# Density of states near the Fermi level and Fermi velocity of crystals that contain molybdenum

The table lists density of states near the Fermi level and Fermi velocity for 9 crystals that contain molybdenum, calculated with LDA in FLEUR. The crystal structures were relaxed beforehand with PBE. Mean atomic masses are taken from the formulas, not from the calculations.

| crystal | structure | DOS within 0.2 eV of the Fermi level (states/eV per atom) | mean atomic mass (u) | mean Fermi velocity (×10⁵ m/s) |
|---|---|---|---|---|
| TiMo | Cmmm | 1.22 | 72 | 4.40 |
| VMoN2 | P4/mmm | 0.87 | 44 | 3.77 |
| ZrMoCN | P3m1 | 0.73 | 53 | 3.10 |
| ZrMoN2 | P4/mmm | 0.66 | 54 | 4.92 |
| CoMoP2 | P-3m1 | 0.56 | 54 | 3.88 |
| NbMo2 | I4/mmm | 0.49 | 95 | 7.64 |
| HfMoCN | R3m | 0.40 | 75 | 5.09 |
| AlCu2Mo | P4/mmm | 0.31 | 63 | 6.21 |
| MoGe2 | I4/mmm | 0.28 | 80 | 3.93 |

The highest Fermi velocity is found for NbMo2 and the lowest Fermi velocity for ZrMoCN, at 7.64 ×10⁵ m/s and 3.10 ×10⁵ m/s. The mean atomic mass and the Fermi velocity largely follow each other: a higher mean atomic mass usually comes with a higher Fermi velocity. Against this tendency, MoGe2 has a higher mean atomic mass than AlCu2Mo (80 u against 63 u) and still a lower Fermi velocity (3.93 ×10⁵ m/s against 6.21 ×10⁵ m/s). ZrMoCN and ZrMoN2 have nearly the same mean atomic mass (53 u and 54 u) but clearly different Fermi velocity (3.10 ×10⁵ m/s and 4.92 ×10⁵ m/s).